In the following table you will find 21 films with (110) faces together with their surface energy, ionisation energy, electron affinity and minimum direct gap. All of these numbers were calculated with PBEsol in VASP 6.6.1.

\begin{tabular}{lrrrrrr}
\hline
crystal & crystal structure & film & surface energy (J/m²) & ionisation energy (eV) & electron affinity (eV) & minimum direct gap (eV) \\
\hline
NaF(110) & rock salt & 16.4 Å & 0.7 & 6.228 & 1.23 & 5.00 \\
CaHF(110) & half-Heusler & 11.5 Å & 0.6 & 4.846 & 0.88 & 4.29 \\
MgWO4(110) & I4\_1/amd & 9.5 Å & 0.5 & 7.268 & 3.37 & 3.90 \\
ZrTiO4(110) & Pmc2\_1 & 3.6 Å & 0.4 & 7.431 & 3.68 & 3.75 \\
LiAlH4(110) & P-43m & 11.3 Å & 0.2 & 7.006 & 3.43 & 3.65 \\
HfNF(110) & half-Heusler & 12.7 Å & 1.2 & 5.024 & 1.86 & 3.43 \\
TiO2(110) & Pbcn & 3.5 Å & 0.7 & 7.677 & 4.50 & 3.27 \\
BN(110) & zinc blende & 15.3 Å & 3.2 & 6.727 & 4.30 & 2.94 \\
Mg3ZnO4(110) & P4/mmm & 8.5 Å & 0.9 & 4.827 & 2.41 & 2.80 \\
LiH(110) & rock salt & 9.9 Å & 0.8 & 4.138 & 1.45 & 2.69 \\
CuI(110) & zinc blende & 4.2 Å & 0.2 & 4.615 & 2.66 & 1.96 \\
InAgSe2(110) & I-42d & 4.3 Å & 0.3 & 5.848 & 4.04 & 1.92 \\
CsKS(110) & half-Heusler & 5.5 Å & 0.2 & 3.081 & 1.26 & 1.83 \\
BaSrO2(110) & P4/mmm & 5.4 Å & 0.4 & 2.864 & 1.14 & 1.72 \\
TaNO(110) & P2\_1/c & 10.5 Å & 1.8 & 5.382 & 3.68 & 1.72 \\
CdTe(110) & zinc blende & 11.6 Å & 0.3 & 5.244 & 3.95 & 1.29 \\
HgCdTe2(110) & Pmc2\_1 & 8.0 Å & 0.2 & 5.098 & 4.10 & 1.00 \\
AgCl(110) & rock salt & 9.6 Å & 0.4 & 5.455 & 4.67 & 0.88 \\
YScInN3(110) & I4mm & 9.4 Å & 1.0 & 3.744 & 2.89 & 0.85 \\
Sc3Al2N5(110) & I4/mmm & 8.7 Å & 1.1 & 3.635 & 2.82 & 0.82 \\
MgSiAs2(110) & I-42d & 6.3 Å & 0.7 & 5.104 & 4.72 & 0.38 \\
\hline
\end{tabular}

There is no clear tendency linking the ionisation energies and the surface energies of these crystals. The 5 crystals that contain nitrogen have a mean surface energy of 1.7 J/m², the others one of 0.5 J/m². I find almost the same ionisation energy for TaNO(110) and AgCl(110), 5.382 eV against 5.455 eV, while the surface energy differs clearly: 1.8 J/m² against 0.4 J/m².